Results for point defects in crystals that contain lithium: substitution energy and density of states near the Fermi level

This table gives calculated values of the substitution energy and density of states near the Fermi level for 14 point defects in crystals that contain lithium. All calculations were carried out with PBEsol in VASP 6.6.1.

```
crystal	crystal structure	defect	substitution energy (eV)	DOS within 0.4 eV of the Fermi level (states/eV per atom)
Li2Si	R-3m	As-doped, cell of 24 atoms	-0.99	0.200
LiGaAg2	Heusler	Pd-doped, cell of 32 atoms	-0.76	0.272
LiCo2	P6_3/mmc	Pd-doped, cell of 36 atoms	-0.36	1.014
LiFeP	P4/nmm	Cu-doped, cell of 24 atoms	0.85	0.416
Li11Mg	P-6m2	Zn-doped, cell of 48 atoms	-0.14	0.439
Ba3LiN	P6_3/mmc	In-doped, cell of 30 atoms	-0.93	0.788
LiFeO2	I4_1/amd	Zn-doped, cell of 32 atoms	-0.46	0.596
LiInAg2	Heusler	Sn-doped, cell of 32 atoms	0.99	0.278
Li2CdSiGe2	R3m	Zn-doped, cell of 24 atoms	1.13	0.236
Li2ZnGe	F-43m	Cu-doped, cell of 32 atoms	-0.40	0.074
Li5Al4	P-3m1	Fe-doped, cell of 36 atoms	1.06	0.271
LiHg3	P6_3/mmc	In-doped, +1.2% biaxial strain in the (0001) plane, cell of 24 atoms	1.09	0.299
Li9Al4	C2/m	Ga-doped, cell of 26 atoms	-0.45	0.260
LiAuSn2	P-3m1	Cd-doped, cell of 36 atoms	0.76	0.344
```

Knowing the density of states near the Fermi level of a crystal in this table tells us little about its substitution energy. Of the crystals in the table, Zn-doped Li2CdSiGe2 has the highest substitution energy (1.13 eV) and As-doped Li2Si the lowest substitution energy (-0.99 eV).